Calculated minimum direct gap and density of crystals that contain sulfur

The minimum direct gap and density of 16 crystals that contain sulfur are listed in the table below. All values were calculated with PBE+D3(BJ) in VASP 6.6.1.

```
crystal     structure  minimum direct gap (eV)  density (g/cm³)
W2Mo2Se7S          Pm                    1.081              8.1
W3MoSe2S6        P3m1                    1.131              7.7
W3MoSe2S6        Imm2                    1.186              7.7
W2MoSe2S4        P3m1                    1.398              7.6
HfS2             Pa-3                    0.665              6.7
WMoS4            C2/m                    1.555              6.5
Mo2SeS3          Imm2                    1.228              5.7
Mo2SeS3          Pmm2                    1.183              5.7
Lu2SeS2         P-3m1                    1.895              5.4
GaIn5Se4S2         Cm                    0.501              5.1
Y4Te3S3           R3m                    0.864              5.0
GaIn3S4            Pm                    0.830              4.5
Zn2In2S5       P6_3mc                    0.183              4.4
TiSn4S10         C2/m                    0.673              4.3
As2S3             P-1                    1.819              3.5
Li2H2SO            Pm                    3.541              1.7
```

The largest minimum direct gap in the table is found for Li2H2SO (3.541 eV), and the smallest minimum direct gap for Zn2In2S5 (0.183 eV). No clear relation between density and minimum direct gap is apparent in this table. The 3 crystals that contain indium have a mean minimum direct gap of 0.505 eV, compared with 1.401 eV for the remaining crystals.